The table lists the volume per atom, maximum atomic spin moment and density of 10 crystals that contain sulfur, calculated with PBE in VASP 6.6.1. The mean atomic mass is not a calculated result but follows directly from the formula.

| crystal | structure | volume per atom (Å³) | max. spin moment of an atom (μB) | mean atomic mass (u) | density (g/cm³) |
|---|---|---|---|---|---|
| Cu2SeSO8 | Amm2 | 12.22 | 0.64 | 31 | 4.15 |
| TaCrS2O2 | Cmmm | 14.56 | 2.69 | 55 | 6.26 |
| NiCuS2 | P-6m2 | 16.41 | 0.22 | 47 | 4.72 |
| FeS | I-4m2 | 16.77 | 2.28 | 44 | 4.35 |
| CaFeSO | Cmc2_1 | 16.91 | 3.01 | 36 | 3.53 |
| MnCrS4 | Cmmm | 17.44 | 2.76 | 39 | 3.73 |
| Cr3AlCd2S8 | R-3m | 19.66 | 2.90 | 47 | 4.01 |
| KFe2S6 | Fd-3m | 20.74 | 1.76 | 38 | 3.05 |
| MnAsS | Pnma | 20.94 | 3.70 | 54 | 4.28 |
| ErS | rock salt | 21.59 | 2.31 | 100 | 7.66 |

In terms of density, ErS comes top with 7.66 g/cm³ and KFe2S6 bottom with 3.05 g/cm³. There is a broad tendency for the density and the mean atomic mass to rise together, with some exceptions.

Cu2SeSO8 does not follow this pattern: its density is higher than that of MnCrS4 (4.15 g/cm³ against 3.73 g/cm³), yet its mean atomic mass is lower (31 u against 39 u). Density is mean atomic mass over volume per atom. For MnCrS4 the volume per atom is 17.44 Å³ and for Cu2SeSO8 it is 12.22 Å³, and this difference outweighs the heavier atoms of MnCrS4, which is why MnCrS4 is the less dense of the pair. Averaged over the 3 crystals that contain iron, the density is 3.64 g/cm³, compared with 4.97 g/cm³ for the others.